**Work function and density of states near the Fermi level in films that contain hafnium, computed values**

Below are work function and density of states near the Fermi level for 10 films that contain hafnium. All numbers come from AM05 calculations run in SIESTA. All calculations start from structures relaxed with PBEsol.

| crystal | crystal structure | film | work function (eV) | DOS within 0.2 eV of the Fermi level (states/eV per atom) |
|---|---|---|---|---|
| HfTiGe2(010) | Amm2 | 7.6 Å | 3.55 | 0.74 |
| HfTi2N3(10-10) | P-3m1 | 7.9 Å | 3.64 | 0.50 |
| Hf3C2N(010) | Immm | 6.8 Å | 2.99 | 0.24 |
| HfTiSi4(010) | Amm2 | 5.4 Å | 4.22 | 0.80 |
| HfTaCrN3(010) | Imm2 | 8.7 Å | 2.77 | 0.29 |
| HfTiN(100) | Pmn2_1 | 4.7 Å | 2.92 | 1.00 |
| HfTa4C5(100) | C2/m | 18.2 Å | 4.16 | 0.33 |
| HfTi2Nb3C6(100) | C2/m | 19.9 Å | 3.77 | 0.26 |
| HfAlPd(110) | half-Heusler | 10.9 Å | 3.58 | 1.15 |
| Zr3Hf2Ta5N5(100) | – | 8 Å, Hf at the surface | 3.47 | 0.80 |

The work function and the density of states near the Fermi level do not follow each other in any clear way here. The 5 crystals that contain nitrogen have a mean work function of 3.16 eV. The others average 3.86 eV.